### Status of the volume per atom and formation energy calculations for crystals of four elements

I have now computed volume per atom and formation energy for 9 crystals of four elements with PBEsol, running the unnamed code, and the results are collected in the following table. Mean atomic masses follow from the formulas alone. They are not output of the calculations.

```
crystal      structure  mean atomic mass (u)  volume per atom (Å³)  formation energy (eV/atom)
CuGeAsSe           R3m                 72.52                21.447                      −0.133
Zr2Nb2ReW         C2/m                123.05                18.568                      −0.170
MgSn2Pb2Se5       Imm2                107.10                26.152                      −0.614
Cs4Ag3AuO4        Fmm2                 93.02                26.205                      −0.809
Zr2AlRh4Sb        R-3m                 92.85                16.207                      −0.833
MgZn2Cd2O5          Cm                 45.99                13.313                      −1.503
ZrHfTi2N4         Pmm2                 52.68                10.473                      −1.796
Ba3BPO3       P6_3/mmc                 62.72                21.629                      −2.320
Zr2SiGeO8         Imm2                 34.26                10.691                      −2.722
```

On the whole, a higher formation energy is mostly found in the crystals whose mean atomic mass is higher. I note an exception in MgSn2Pb2Se5 compared with CuGeAsSe: its mean atomic mass is higher (107.10 u versus 72.52 u), while its formation energy is lower (−0.614 eV/atom versus −0.133 eV/atom).

Ba3BPO3 and MgZn2Cd2O5 break the tendency as well. In my results Ba3BPO3 has the higher mean atomic mass, 62.72 u against 45.99 u for MgZn2Cd2O5, while its formation energy of −2.320 eV/atom is lower than the −1.503 eV/atom I obtained for MgZn2Cd2O5. For the 4 entries that contain oxygen, I get a mean formation energy of −1.839 eV/atom. The other crystals give a mean of −0.709 eV/atom. Of the crystals in the table, CuGeAsSe has the highest formation energy (−0.133 eV/atom) and Zr2SiGeO8 the lowest formation energy (−2.722 eV/atom).